# Calculated work function and density of states near the Fermi level for films with (0001) faces

For 6 films with (0001) faces, the work function and density of states near the Fermi level were calculated at the WC level in SIESTA 5.4.2. The results are tabulated below. Structural relaxation had been done separately, with PBEsol.

```
crystal	crystal structure	film	work function (eV)	DOS within 0.2 eV of the Fermi level (states/eV per atom)
Ge(0001)	P6_3/mmc	7.4 Å	3.65	0.44
Fe2O3(0001)	R-3c	6.6 Å	3.82	0.72
Fe3Sn(0001)	P6_3/mmc	8.5 Å	4.42	0.81
GaCo3(0001)	P6_3/mmc	6.1 Å	4.75	1.27
Co3Mo(0001)	P6_3/mmc	6.0 Å	4.80	1.04
NiPt2(0001)	CdI2 type	6.5 Å	5.46	1.45
```

The upper end of the density of states near the Fermi level range was 1.45 states/eV per atom, for NiPt2(0001). The lower end was 0.44 states/eV per atom, for Ge(0001). In most cases, the crystals with the higher density of states near the Fermi level also showed the larger work function. GaCo3(0001) and Co3Mo(0001) went against this trend. GaCo3(0001) had the higher density of states near the Fermi level of the two (1.27 states/eV per atom against 1.04 states/eV per atom), yet its work function was smaller: 4.75 eV against 4.80 eV.